The table lists the band gap, lattice parameter a, density and lattice parameter b of 8 crystals of space group P1 that contain oxygen, calculated with LDA in CP2K. Measured volumes are usually slightly larger than those from LDA, so the densities here are likely slightly high.

| crystal | band gap (eV) | a (Å) | density (g/cm³) | b (Å) |
|---|---|---|---|---|
| Na2ZnSnO4 | 1.548 | 6.194 | 5.6 | 7.089 |
| MgZn2CdO4 | 0.778 | 6.521 | 5.2 | 6.528 |
| ZrSi2GeN4O2 | 3.294 | 5.085 | 3.9 | 5.467 |
| ScInSiSnO7 | 2.994 | 5.018 | 5.0 | 5.435 |
| ScTiInSiO7 | 3.435 | 4.912 | 4.3 | 5.394 |
| ScInSiGeO7 | 3.345 | 4.760 | 4.7 | 5.387 |
| SiGe3N4O2 | 3.807 | 4.991 | 4.3 | 5.360 |
| Si3GeN4O2 | 4.920 | 4.873 | 3.4 | 5.244 |

Crystals with a larger lattice parameter a mostly have a larger lattice parameter b. MgZn2CdO4 runs against this: its lattice parameter a is larger than that of Na2ZnSnO4 (6.521 Å against 6.194 Å), but its lattice parameter b is smaller (6.528 Å against 7.089 Å).

Mean lattice parameter a: 4.927 Å for the 4 crystals that contain germanium, 5.661 Å for the rest. The largest lattice parameter a belongs to MgZn2CdO4, the smallest to ScInSiGeO7.